For 7 crystals that contain silicon, the following table gives the c-axis phonon-limited resistivity at 300 K and mean nearest-neighbour distance. These values come from calculations with r2SCAN, carried out in the unnamed code. The mean atomic mass given in the table is not a result of the calculations but follows directly from the chemical formula.

| crystal | mean atomic mass (u) | c-axis phonon-limited resistivity at 300 K (μΩ cm) | mean nearest-neighbour distance (Å) |
|---|---|---|---|
| ZrNi2Si2 (I4/mmm) | 53.0 | 8.73 | 2.38 |
| Zr2Si (P-62m) | 70.2 | 20.30 | 2.79 |
| TaNi2Si2 (I4/mmm) | 70.9 | 20.71 | 2.34 |
| Ti3MoSi2 (P-3m1) | 49.3 | 40.34 | 2.58 |
| HfNi2Si2 (I4/mmm) | 70.4 | 8.40 | 2.37 |
| Ti2Si (P-62m) | 41.3 | 12.80 | 2.58 |
| NbNi2Si2 (I4/mmm) | 53.3 | 20.84 | 2.34 |

Knowing the c-axis phonon-limited resistivity at 300 K of a crystal in this table tells us little about its mean atomic mass, since the two are not related in any evident way.